For 10 crystals of space group R3m, the bulk modulus and elastic constant C13 were calculated with PET-OMAD-S using UPET, and the results are collected below.

```
crystal      bulk modulus (GPa)  C13 (GPa)
Zn2Hg2Te3Se               46.02       30.9
CdHg4Te4Se                42.00       29.4
Si3GeSnC3                138.48       81.9
ZnCd3HgTe5                41.54       28.1
ZnSnAsP                   62.09       34.5
HfVMoC2                  222.13      142.6
In5Sb4As                  43.13       25.9
GaInAsN                   73.53       64.2
BeHgS2                    69.43       51.1
Ga4InN5                  165.33       85.5
```

The bulk modulus ranges from 41.54 GPa for ZnCd3HgTe5 up to 222.13 GPa for HfVMoC2. The elastic constant C13 mostly rises along with the bulk modulus.

In5Sb4As and CdHg4Te4Se go against this: In5Sb4As has a bulk modulus of 43.13 GPa and CdHg4Te4Se one of 42.00 GPa, but the elastic constant C13 is 25.9 GPa for In5Sb4As and 29.4 GPa for CdHg4Te4Se, so that of In5Sb4As is lower. For the 4 crystals that contain mercury, the mean bulk modulus is 49.75 GPa, while the other crystals average 117.45 GPa.